**Elastic constant C44 and elastic constant C11 computed for crystals that contain potassium**

Listed below are 17 crystals that contain potassium with their elastic constant C44 and elastic constant C11, as calculated with SevenNet-l3i5 in SevenNet. The mean atomic mass listed for each crystal followed from its formula and was not computed.

```
crystal,C44 (GPa),C11 (GPa),mean atomic mass (u)
KLaTi2O6 (Fm-3m),93.82,306,36.97
KNaTa2O6 (P4/mmm),73.41,418,52.00
KLaIrO4 (I4mm),35.18,216,62.03
RbKZn2F6 (P4/mmm),33.25,118,36.93
K2LiOs2O6 (R-3),18.18,112,51.05
RbKCd2F6 (Fm-3m),16.45,106,46.34
K3SbO3 (I-43m),12.01,40,41.01
K3Bi (Fm-3m),11.50,13,81.57
KNaNb2O6 (R3m),11.05,201,34.39
KCuAs (P6_3/mmc),11.03,70,59.19
Rb2KCrF6 (Fm-3m),6.91,74,37.60
K2WCl6 (Fm-3m),5.91,14,52.75
K2Na2I2O (I4/mmm),5.26,28,56.28
K5Br4Cl (I4/mmm),5.17,23,55.06
Cs3K2AgSb2 (R-3m),4.58,22,103.54
KPbBr3 (cubic perovskite),3.08,44,97.20
KN3 (R-3m),0.04,31,20.28
```

Crystals with a higher elastic constant C11 tended to have a higher elastic constant C44 as well. Not every crystal followed this tendency. KPbBr3, with an elastic constant C11 of 44 GPa, had a higher elastic constant C11 than K3Bi (13 GPa), yet its elastic constant C44 of 3.08 GPa was lower than the 11.50 GPa of K3Bi. The highest elastic constant C44 was calculated for KLaTi2O6, at 93.82 GPa, and the lowest elastic constant C44 for KN3, at 0.04 GPa.

These calculations gave no evidence on whether all the crystals can be made, and some are known only on paper.